Electron affinity, minimum direct gap and ionisation energy for sheets that contain selenium

Here we collect 9 sheets that contain selenium. For each one the table gives the electron affinity, minimum direct gap and ionisation energy, calculated with r2SCAN+D4 using VASP. Structure relaxation was done beforehand, using PBE+D3(BJ).

\begin{tabular}{lrrrr}
\hline
crystal & form & electron affinity (eV) & minimum direct gap (eV) & ionisation energy (eV) \\
\hline
Ga2SeS & 4 layers & 3.77 & 1.84 & 5.600 \\
GaSe & 3 layers & 3.82 & 1.76 & 5.568 \\
Al2SeS & 4 layers & 4.09 & 2.78 & 5.846 \\
BiSb3Te4Se2 & single layer & 4.18 & 1.16 & 5.107 \\
In3TeSeS & 2 layers & 4.32 & 1.47 & 5.694 \\
MgIn2Se4 & single layer & 4.33 & 1.28 & 5.600 \\
As2Se3 & 2 layers & 4.39 & 0.96 & 5.296 \\
Bi2Sb4Te3Se6 & 2 layers & 4.65 & 0.70 & 5.350 \\
Bi2TeSe2 & 3 layers & 4.74 & 0.91 & 5.649 \\
\hline
\end{tabular}

If you compare pairs of crystals, the one with the larger minimum direct gap mostly has the smaller electron affinity. The tendency does not hold for Al2SeS and Ga2SeS. The minimum direct gap of Al2SeS is 2.78 eV and that of Ga2SeS is 1.84 eV, but the electron affinity of Al2SeS (4.09 eV) is larger than that of Ga2SeS (3.77 eV). Al2SeS comes out on top in minimum direct gap, at 2.78 eV, while Bi2Sb4Te3Se6 sits at the bottom with 0.70 eV.